The minimum direct gaps of crystals of space group Pm that contain nitrogen

Below are calculated values for 11 crystals of space group Pm that contain nitrogen. The table gives the minimum direct gaps, computed with PBE in ABINIT. Before these calculations, the structures had been relaxed with PBEsol. The mean atomic mass column is not computed. It is fixed by the chemical formula.

| crystal | minimum direct gap (eV) | mean atomic mass (u) |
|---|---|---|
| Si3Ge3N8 | 3.4 | 29.6 |
| Al5GaN6 | 3.3 | 24.1 |
| Ga3AlN4 | 2.4 | 36.5 |
| ScAl2InN4 | 2.3 | 33.7 |
| Hf3Si3N8 | 2.2 | 52.3 |
| Zr3Si3N8 | 2.0 | 33.6 |
| Sc3GaN4 | 1.5 | 32.6 |
| Y3GaN4 | 1.2 | 49.1 |
| ScAlIn2N4 | 1.1 | 44.7 |
| Y2GaAsN4 | 0.9 | 47.3 |
| Si3Pb3N8 | 0.2 | 58.4 |

As a tendency, the minimum direct gap is smaller in crystals whose mean atomic mass is higher. Compare Ga3AlN4 with Sc3GaN4. The mean atomic mass is 36.5 u for Ga3AlN4 and 32.6 u for Sc3GaN4. The minimum direct gap is 2.4 eV for Ga3AlN4 and 1.5 eV for Sc3GaN4, so it is larger for the crystal with the higher mean atomic mass.